Calculated band gaps of crystals with the half-Heusler structure

Listed here are 11 crystals with the half-Heusler structure with their band gaps, calculated with SCAN in GPAW 26.7.0. The structures used here had been relaxed with PBEsol. The mean atomic mass needs no calculation. It follows from the formula.

```
crystal  mean atomic mass (u)  band gap (eV)
TiPtSn                  120.6           1.08
TaCoSn                  119.5           1.23
LuNiSb                  118.5           0.35
AlGaAu                   97.9           0.00
NbCoSn                   90.2           1.20
VCoSn                    76.2           1.00
TiNiSb                   76.1           0.00
TiNiSn                   75.1           0.55
AlCuAg                   66.1           0.00
AlCuRu                   63.9           0.00
VRuSi                    60.0           0.00
```

Replacing one element by the next in its group raises the band gap each time: VCoSn 1.00 eV, NbCoSn 1.20 eV, TaCoSn 1.23 eV. The band gap tends to be larger in crystals whose mean atomic mass is higher. An exception is AlGaAu. Its mean atomic mass is higher than that of TiNiSn (97.9 u against 75.1 u), but its band gap is smaller: 0.00 eV against 0.55 eV. The mean band gap is 1.01 eV over the 5 crystals that contain tin and 0.06 eV over the remaining ones. TaCoSn and LuNiSb have nearly the same mean atomic mass, 119.5 u and 118.5 u. Their band gaps differ clearly, 1.23 eV against 0.35 eV.